Calculated mean nearest-neighbour distance, surface energy, electron affinity and band gap of films that contain tellurium

Listed here are 9 films that contain tellurium with their mean nearest-neighbour distance, surface energy, electron affinity and band gap. All values were calculated with PBE in CP2K.

| crystal | crystal structure | film | mean nearest-neighbour distance (Å) | surface energy (J/m²) | electron affinity (eV) | band gap (eV) |
|---|---|---|---|---|---|---|
| SnTe(001) | rock salt | 16.0 Å | 3.0856 | 0.2 | 3.9 | 0.4 |
| ZnHg2Te3(010) | Imm2 | 13.7 Å | 2.7463 | 0.1 | 4.3 | 0.7 |
| Y2Te2O(11-20) | P-6m2 | 6.0 Å | 2.6006 | 0.4 | 3.5 | 0.7 |
| CaTiTeO2(11-20) | P3m1 | 5.5 Å | 2.1175 | 0.3 | 3.1 | 0.9 |
| Ge2TeS(010) | Cm | 16.1 Å | 2.5302 | 0.3 | 3.9 | 0.9 |
| AgInTe2(110) | I-42d | 9.1 Å | 2.7922 | 0.2 | 4.2 | 1.0 |
| CaHfTeO2(100) | I4mm | 7.6 Å | 2.2361 | 0.6 | 1.9 | 1.1 |
| HgZnTe2(11-20) | P3m1 | 9.0 Å | 2.6976 | 0.1 | 4.0 | 1.2 |
| ZnCdTeSe(11-20) | R3m | 4.3 Å | 2.5208 | 0.2 | 3.4 | 2.2 |

At 3.0856 Å, the mean nearest-neighbour distance of SnTe(001) is the largest in the table, while CaTiTeO2(11-20) has the smallest, 2.1175 Å. On the whole, the electron affinity follows the mean nearest-neighbour distance, with a larger mean nearest-neighbour distance usually accompanied by a larger electron affinity. For SnTe(001) and ZnHg2Te3(010), the tendency is reversed. Although SnTe(001) has the larger mean nearest-neighbour distance (3.0856 Å against 2.7463 Å), its electron affinity of 3.9 eV is smaller than that of ZnHg2Te3(010), 4.3 eV.